The change in volume per atom, density of states near the Fermi level and substitution energy of nitrogen-doped crystals from calculation

For 10 nitrogen-doped crystals, the change in volume per atom, density of states near the Fermi level and substitution energy listed in the table are results of calculations carried out with the unnamed code at the PBEsol level.

```
crystal	crystal structure	defect	change in volume (%)	DOS within 0.4 eV of the Fermi level (states/eV per atom)	substitution energy (eV)
LiInO	P4/mmm	N-doped, cell of 24 atoms	0.9	0.2	4.29
NbSi4C5	Imm2	N-doped, cell of 50 atoms	-0.5	0.2	-1.31
Ba2Nb5O9	P4/mmm	N-doped, cell of 32 atoms	0.1	0.2	2.53
Sr2Cu3O5	Cmmm	N-doped, cell of 40 atoms	0.1	0.3	3.54
Nb2Si3C5	P3m1	N-doped, cell of 40 atoms	-0.4	0.3	-2.10
Hf8C5	R-3m	N-doped, cell of 26 atoms	-0.8	0.4	-2.16
IrO2	P4_2/mnm	N-doped, cell of 24 atoms	0.0	0.4	1.69
Ta2WMoC4	Amm2	N-doped, cell of 24 atoms	-0.5	0.5	-1.99
RuO2	P4_2/mnm	N-doped, cell of 24 atoms	0.4	0.6	2.32
Ti3AlC	Pm-3m	N-doped, cell of 35 atoms	-0.6	0.7	-2.00
```

The change in volume per atom spans the range from -0.8 % for N-doped Hf8C5 to 0.9 % for N-doped LiInO. On the whole, the substitution energy and the change in volume per atom rise together: where the substitution energy is higher, the change in volume per atom is usually larger too. One departure from the trend concerns N-doped NbSi4C5 and N-doped Nb2Si3C5. Although the substitution energy of N-doped NbSi4C5 is higher, at -1.31 eV compared with -2.10 eV, its change in volume per atom is smaller, -0.5 % against -0.4 %. Averaged over the 5 crystals that contain oxygen, the change in volume per atom is 0.3 %, while the other crystals average -0.6 %.

The energies of the defects, all of which are neutral, are given for the exchange of atoms with the pure elements.